Effective hole mass, band gap and effective electron mass of selected crystals that contain aluminium

The table lists the effective hole mass, band gap and effective electron mass of 10 crystals that contain aluminium, calculated at the WC level with FLEUR. Structural relaxation preceded the present calculations and was carried out with PBEsol. As is usual for WC, the computed band gaps should be expected to lie below measured gaps.

| crystal | hole mass (mₑ) | band gap (eV) | electron mass (mₑ) |
|---|---|---|---|
| Y2AlGaO6 (R-3) | 1.10 | 4.982 | 1.9 |
| LuAlGa2O6 (R3) | 1.94 | 3.166 | 0.3 |
| Sc4AlInN6 (Cm) | 0.62 | 0.787 | 0.4 |
| YSc2Al2N5 (R-3m) | 0.44 | 0.353 | 0.3 |
| Al2InP3 (P3m1) | 0.29 | 1.165 | 0.3 |
| GaAl3N4 (P-43m) | 0.63 | 3.337 | 0.5 |
| Al3InAs2P2 (Pmm2) | 0.24 | 1.044 | 0.3 |
| AlH3 (R-3c) | 1.00 | 2.420 | 0.3 |
| AlInO3 (Imma) | 1.67 | 1.860 | 0.3 |
| Al2AsP (P-4m2) | 0.28 | 1.114 | 0.3 |

- Crystals with a larger effective hole mass tend to have a larger band gap.
- A counterexample is given by AlInO3 and GaAl3N4. With an effective hole mass of 1.67 mₑ, AlInO3 exceeds GaAl3N4 (0.63 mₑ) in this respect, but its band gap, 1.860 eV, is smaller than the 3.337 eV found for GaAl3N4.
- Separating the 3 crystals that contain gallium from the rest gives mean band gap values of 3.828 eV and 1.249 eV, respectively.
- Among the crystals considered, Y2AlGaO6 has the largest band gap (4.982 eV), while YSc2Al2N5 has the smallest (0.353 eV).